Table of effective electron masses for crystals of three elements

For 14 crystals of three elements, the effective electron masses were calculated with PBEsol using CP2K, and the results are given below. Prior to these calculations, all structures were relaxed with PBE. The column for the mean atomic mass is derived from the chemical formula of each crystal.

\begin{tabular}{lrrr}
\hline
crystal & structure & electron mass (mₑ) & mean atomic mass (u) \\
\hline
Si2GeN4 & Pm & 0.41 & 26.4 \\
LuNbO4 & P2\_1 & 2.12 & 55.3 \\
AgBiO2 & Pmc2\_1 & 0.41 & 87.2 \\
B3PN2 & Cmc2\_1 & 0.38 & 15.2 \\
B3P2N & Cmc2\_1 & 0.36 & 18.1 \\
LaLuO3 & Pnma & 0.41 & 72.4 \\
Zr3HfO8 & Amm2 & 0.81 & 48.3 \\
Ti5SnN8 & R-3m & 0.44 & 33.6 \\
Li8PbO6 & R-3 & 0.61 & 23.9 \\
HfWO5 & I4mm & 0.42 & 63.2 \\
WSnO5 & Pm & 0.50 & 54.6 \\
ZrTiO4 & C2/m & 0.75 & 33.8 \\
ZrGeO4 & P-4m2 & 0.24 & 38.0 \\
WSnO5 & Pmn2\_1 & 0.72 & 54.6 \\
\hline
\end{tabular}

Of all entries, LuNbO4 has the largest effective electron mass, at 2.12 mₑ, and ZrGeO4 the smallest, at 0.24 mₑ. When the crystals are ordered by effective electron mass, the values of the mean atomic mass show no clear trend.